**Mean nearest-neighbour distance, ionisation energy, surface energy and electron affinity in films with (110) faces, calculated values**

Values of mean nearest-neighbour distance, ionisation energy, surface energy and electron affinity for 9 films with (110) faces. They were calculated in VASP 6.6.1 with PBEsol.

\begin{tabular}{lrrrrrr}
\hline
crystal & crystal structure & film & mean nearest-neighbour distance (Å) & ionisation energy (eV) & surface energy (J/m²) & electron affinity (eV) \\
\hline
NbBO4(110) & I4\_1/amd & 8.8 Å & 1.569 & 7.90 & 1.5 & 5.172 \\
HfSi2C3(110) & Cmc2\_1 & 9.9 Å & 1.894 & 3.66 & 2.3 & 3.062 \\
HfC(110) & zinc blende & 10.6 Å & 2.115 & 3.21 & 2.1 & 3.051 \\
Cs2PdF6(110) & Fm-3m & 9.5 Å & 2.174 & 7.14 & 0.1 & 5.131 \\
MgSiP2(110) & I-42d & 8.1 Å & 2.280 & 5.40 & 0.9 & 4.338 \\
Sn2IF3(110) & Cmcm & 4.1 Å & 2.289 & 5.67 & 0.1 & 2.924 \\
GaCuSe2(110) & I-42d & 4.0 Å & 2.339 & 5.61 & 0.4 & 3.686 \\
CdSe(110) & zinc blende & 17.2 Å & 2.609 & 5.68 & 0.3 & 4.708 \\
SnSe(110) & rock salt & 4.2 Å & 2.746 & 4.78 & 0.2 & 3.665 \\
\hline
\end{tabular}

For electron affinity, the top value is 5.172 eV, for NbBO4(110). The bottom value is 2.924 eV, for Sn2IF3(110). Ionisation energy and electron affinity tend to rise together. Where the ionisation energy is higher, the electron affinity is mostly larger.

Compare Sn2IF3(110) with SnSe(110). Sn2IF3(110) has the higher ionisation energy (5.67 eV against 4.78 eV), but its electron affinity is smaller (2.924 eV against 3.665 eV). Similar ionisation energy does not mean similar electron affinity here. Sn2IF3(110) and CdSe(110) have 5.67 eV and 5.68 eV, but 2.924 eV and 4.708 eV.